Values of transverse speed of sound, bulk modulus and shear modulus in crystals that contain zirconium

Here we report calculated transverse speed of sound, bulk modulus and shear modulus for 9 crystals that contain zirconium. All values come from r2SCAN calculations run in VASP 6.6.1.

| crystal | transverse speed of sound (km/s) | bulk modulus (GPa) | shear modulus (GPa) |
|---|---|---|---|
| ZrTiCN (P4/mmm) | 5.564 | 259.9 | 188.23 |
| Zr2CN (Pmmm) | 5.114 | 244.9 | 179.61 |
| ZrSi (Pnma) | 4.204 | 149.1 | 99.16 |
| ZrHfSi4 (P-1) | 3.933 | 133.5 | 99.34 |
| ZrSi (rock salt) | 3.154 | 116.1 | 49.99 |
| ZrIr3 (Cu3Au type) | 3.034 | 290.9 | 164.46 |
| ZrS2 (Fd-3m) | 2.886 | 44.5 | 30.05 |
| ZrPt3 (Cu3Au type) | 2.561 | 242.9 | 112.99 |
| ZrPtGe (half-Heusler) | 2.557 | 158.1 | 66.33 |

Crystals with a higher bulk modulus mostly show a higher shear modulus too, although not every pair need follow this. The trend does not hold for ZrPtGe and ZrHfSi4. Although the bulk modulus of ZrPtGe is higher (158.1 GPa versus 133.5 GPa), its shear modulus (66.33 GPa) is lower than that of ZrHfSi4 (99.34 GPa).